The table reports minimum direct gap and formation energy for 11 crystals of space group R3m. These values were not measured but calculated, with PBE+D3(BJ) in VASP 6.6.1. The mean atomic mass is not a result of the calculations but follows directly from the chemical formula.

| crystal | mean atomic mass (u) | minimum direct gap (eV) | formation energy (eV/atom) |
|---|---|---|---|
| SbAsTeSe2 | 96.44 | 0.277 | -0.1182 |
| Bi3AsTe3Se3 | 132.16 | 0.179 | -0.2529 |
| AlInAs2 | 72.91 | 0.550 | -0.2695 |
| InSb3S6 | 67.25 | 0.421 | -0.4205 |
| Mg2SbI | 74.32 | 0.336 | -0.4867 |
| MoSeS | 68.99 | 1.670 | -0.8395 |
| Sc2HgTe2S2 | 87.12 | 0.787 | -0.8846 |
| MgAlGaS4 | 35.61 | 0.410 | -1.0158 |
| LuTlPI | 134.31 | 2.332 | -1.0501 |
| LaAgTeSe | 113.34 | 1.722 | -1.0896 |
| Mg2PbI6 | 113.02 | 2.816 | -1.2050 |

Across the table, a higher formation energy mostly coincides with a smaller minimum direct gap. The tendency does not hold for AlInAs2 and Mg2SbI. With a formation energy of -0.2695 eV/atom, AlInAs2 exceeds Mg2SbI (-0.4867 eV/atom), but its minimum direct gap, 0.550 eV, is larger than that of Mg2SbI, 0.336 eV.

MoSeS and MgAlGaS4 likewise run counter to the trend, since for MoSeS a higher formation energy (-0.8395 eV/atom versus -1.0158 eV/atom) is accompanied by a larger minimum direct gap (1.670 eV versus 0.410 eV). Values of the minimum direct gap range from 0.179 eV for Bi3AsTe3Se3 to 2.816 eV for Mg2PbI6. For the remaining crystals the mean minimum direct gap is 0.752 eV, whereas for the 3 crystals that contain iodine it is 1.828 eV.